Point defects in crystals that contain oxygen: distance to the site's neighbours and change in volume per atom

The table below lists the distance to the site's neighbours and change in volume per atom of 10 point defects in crystals that contain oxygen, as calculated with MACE-MPA-0+D3(BJ) in MACE.

```
crystal,crystal structure,defect,mean distance to neighbours (Å),change in volume (%)
BaSnO3,I4/mcm,"Cl-doped, cell of 30 atoms",2.44,4.208
Hf2N2O,C2/m,8.33% C,2.19,0.519
LaYTa2O8,P2,"P-doped, cell of 24 atoms",2.36,3.440
Li16Nb2N8O,R-3,"Pb-doped, cell of 27 atoms",2.78,16.783
HgO,Pnma,"Br-doped, cell of 32 atoms",2.70,7.552
Sr3Al2O6,I4/mmm,"P-doped, cell of 44 atoms",2.23,3.965
ZnN2O6,Pa-3,"Au-doped, cell of 36 atoms",2.37,3.365
Mg2GeSnO6,R3,"In-doped, cell of 40 atoms",2.18,1.741
Si3SnO8,Cmmm,"Ge-doped, cell of 24 atoms",1.90,2.219
Mg2TiSiO6,R3,"Ga-doped, cell of 40 atoms",1.98,2.511
```

The largest change in volume per atom in the table belongs to Pb-doped Li16Nb2N8O (16.783 %), the smallest to Hf2N2O with 8.33% C (0.519 %). A larger change in volume per atom is generally accompanied by a larger distance to the site's neighbours in this table. The tendency does not hold in every case. Compare P-doped Sr3Al2O6 and Au-doped ZnN2O6: the former has the larger change in volume per atom (3.965 % against 3.365 %), but its distance to the site's neighbours is smaller (2.23 Å against 2.37 Å).